Crystals that contain magnesium: mean nearest-neighbour distance and lattice thermal conductivity at 300 K

The table lists the mean nearest-neighbour distance and lattice thermal conductivity at 300 K of 6 crystals that contain magnesium, calculated with PET-OMat-S in UPET. No calculation is required for the mean atomic mass, which is fixed by the formula.

```
crystal     structure  mean nearest-neighbour distance (Å)  lattice thermal conductivity at 300 K (W/(m K))  mean atomic mass (u)
MgPb2Se3        P-3m1                               2.9488                                                1                   113
MgZnCd2Te4       Amm2                               2.7626                                                5                   103
BaMg2Sb2        P-3m1                               3.0419                                                4                    86
NaMgAs         P4/nmm                               2.7987                                                2                    41
Mg2SeS          P-4m2                               2.5096                                               16                    40
Mg3P2           P-3m1                               2.5947                                                2                    27
```

The largest mean nearest-neighbour distance in the table is found for BaMg2Sb2 (3.0419 Å), the smallest for Mg2SeS (2.5096 Å). In general, a higher mean atomic mass goes with a larger mean nearest-neighbour distance in this table, although the relation does not hold for every pair. An exception to this tendency is MgPb2Se3: its mean atomic mass is higher than that of BaMg2Sb2 (113 u against 86 u), yet its mean nearest-neighbour distance is smaller (2.9488 Å against 3.0419 Å).